Band gaps of crystals of space group R3m that contain selenium

We calculated the band gaps of 6 crystals of space group R3m that contain selenium with r2SCAN+D3(BJ), using VASP. The table collects the results. The crystal structures were relaxed beforehand with r2SCAN, a different method from the one used here. Mean atomic mass comes straight from the formula, not from the calculations.

<table>
<tr><th>crystal</th><th>band gap (eV)</th><th>mean atomic mass (u)</th></tr>
<tr><td>Cd2Hg2Te3Se</td><td>0.0</td><td>135.97</td></tr>
<tr><td>ZnHgSeS</td><td>0.2</td><td>94.25</td></tr>
<tr><td>BiSbSe3</td><td>0.3</td><td>113.53</td></tr>
<tr><td>Cd5Te2SeS2</td><td>0.4</td><td>96.03</td></tr>
<tr><td>MgHgSe2</td><td>0.6</td><td>95.71</td></tr>
<tr><td>Zn2Cd2SeS3</td><td>1.0</td><td>66.34</td></tr>
</table>

The band gap ranges from 0.0 eV for Cd2Hg2Te3Se up to 1.0 eV for Zn2Cd2SeS3. Crystals with a higher mean atomic mass mostly have a smaller band gap. ZnHgSeS and Cd5Te2SeS2 are one counterexample. The mean atomic mass of Cd5Te2SeS2 (96.03 u) is higher than that of ZnHgSeS (94.25 u), but the band gap of Cd5Te2SeS2 (0.4 eV) is larger than that of ZnHgSeS (0.2 eV). If we group by whether the crystals contain mercury, the 3 that do average 0.3 eV in band gap, and the others 0.6 eV.